Here you will find calculated values of the density, mean nearest-neighbour distance and formation energy for 17 crystals of space group R-3. The calculations were done with SevenNet-0+D3(BJ) in SevenNet. The mean atomic mass depends only on the formula and is listed for reference, not as a calculated result.

| crystal | density (g/cm³) | mean atomic mass (u) | mean nearest-neighbour distance (Å) | formation energy (eV/atom) |
|---|---|---|---|---|
| SbI3 | 5.14 | 125.62 | 3.03 | -0.7031 |
| Na2Sr6BiSbO12 | 5.49 | 49.75 | 2.22 | -2.3944 |
| InBiO3 | 8.50 | 74.36 | 2.21 | -1.4830 |
| KSbO3 | 4.46 | 41.77 | 2.13 | -1.7707 |
| Sc4Zr3O12 | 4.63 | 33.97 | 2.07 | -3.4972 |
| KNbO3 | 3.88 | 36.00 | 2.06 | -2.4867 |
| Sc4Zr2TiO12 | 4.53 | 31.69 | 2.05 | -3.4351 |
| La2LuAlO6 | 7.55 | 57.58 | 2.05 | -3.5311 |
| La2AlGaO6 | 6.85 | 47.05 | 2.02 | -3.1376 |
| Lu4Ti3O12 | 8.27 | 54.50 | 2.00 | -3.4741 |
| LiTa2CuO6 | 8.03 | 52.84 | 1.99 | -2.4087 |
| Sc4Ti3O12 | 4.20 | 27.13 | 1.99 | -3.3658 |
| LiTaO3 | 7.05 | 47.18 | 1.96 | -2.7447 |
| Li8PbO6 | 4.40 | 23.91 | 1.93 | -1.8324 |
| Li8GeO6 | 3.13 | 14.94 | 1.91 | -2.0155 |
| Al3GaO6 | 4.60 | 24.67 | 1.87 | -2.8333 |
| Al2O3 | 3.77 | 20.39 | 1.85 | -3.0649 |

The mean nearest-neighbour distance and the mean atomic mass tend to go together in this table: a larger mean nearest-neighbour distance usually comes with a higher mean atomic mass. Not every pair follows the trend. Sc4Zr3O12, whose mean nearest-neighbour distance is larger than that of LiTa2CuO6 (2.07 Å versus 1.99 Å), has a mean atomic mass of 33.97 u, which is lower than the 52.84 u found for LiTa2CuO6. The largest mean nearest-neighbour distance in the table belongs to SbI3, at 3.03 Å. The smallest belongs to Al2O3, at 1.85 Å.